The band gap, surface energy and work function given below were computed for 12 films that contain sodium at the PBE level, with CP2K used for all runs.

| crystal | crystal structure | film | band gap (eV) | surface energy (J/m²) | work function (eV) |
|---|---|---|---|---|---|
| NaScPd2(110) | P4/mmm | 6.8 Å | 0.0 | 0.9 | 3.4 |
| NaAlGe(100) | P4/nmm | 6.3 Å | 0.0 | 0.6 | 3.6 |
| NaCoO2(11-20) | R-3m | 4.4 Å | 0.0 | 1.5 | 3.3 |
| NaYZnN2(100) | I4mm | 3.5 Å | 0.0 | 0.8 | 1.8 |
| NaInO2(10-10) | R-3m | 3.8 Å | 0.0 | 1.8 | 5.1 |
| NaY2ScS4(010) | C2/m | 9.7 Å | 0.0 | 0.9 | 2.6 |
| NaNbS2(10-10) | P6_3/mmc | 14.8 Å | 0.0 | 1.2 | 4.2 |
| NaLiGaH2(110) | I4mm | 6.4 Å | 0.0 | 0.2 | 3.3 |
| NaLaGa8(010) | C2/m | 4.4 Å | 0.0 | 0.7 | 4.0 |
| Na2La2Sb2O(100) | Imm2 | 7.0 Å | 0.0 | 0.6 | 3.2 |
| NaSn2As2(11-20) | R-3m | 4.1 Å | 0.0 | 0.5 | 4.2 |
| Na3WMo2O6(100) | C2/m | 5.1 Å | 0.0 | 1.6 | 2.3 |

The highest surface energy in the table is found for NaInO2(10-10) (1.8 J/m²), and the lowest surface energy for NaLiGaH2(110) (0.2 J/m²). In this set of crystals, surface energy and work function do not appear to be related in any clear way. A mean surface energy of 1.4 J/m² is obtained for the 4 crystals that contain oxygen, compared with 0.7 J/m² for the others.